### Crystals of space group P6_3/mmc compared by volume per atom, net spin moment per atom and formation energy

The table lists the volume per atom, net spin moment per atom and formation energy of 14 crystals of space group P6_3/mmc, all calculated with PBE+U in VASP.

```
crystal	volume per atom (Å³)	net moment per atom (μB)	formation energy (eV/atom)
Gd3InCu8	17.58	1.89	-0.17
EuZnGe	24.45	2.37	-0.53
Eu2GdRh7B2	16.39	1.76	-0.54
EuGaRh2	18.53	1.75	-0.59
Gd3GaNi2Pd6	17.87	1.79	-0.66
Gd2NiAs2	21.52	2.84	-1.21
CrAlCd4O7	13.92	0.23	-1.83
Rb3CrGe2O7	16.00	0.23	-2.07
LuZn4FeO7	12.53	0.39	-2.19
K2Na2V2O7	20.68	0.00	-2.23
BaSrCr2O6	12.85	0.00	-2.57
Cs3Zn2CoF9	16.48	0.20	-2.73
Ba3TiCr2O9	13.13	0.00	-2.90
Cs3Cr2F9	19.71	0.00	-3.11
```

- The net spin moment per atom and the formation energy largely go together: a larger net spin moment per atom usually comes with a higher formation energy.
- Gd2NiAs2 and Eu2GdRh7B2 provide a counterexample. The net spin moment per atom of Gd2NiAs2 is larger (2.84 μB against 1.76 μB), but the formation energy of Gd2NiAs2 is lower (−1.21 eV/atom against −0.54 eV/atom).
- If we separate the 4 crystals that contain gadolinium from the rest, their mean net spin moment per atom is 2.07 μB, compared with 0.52 μB for the rest.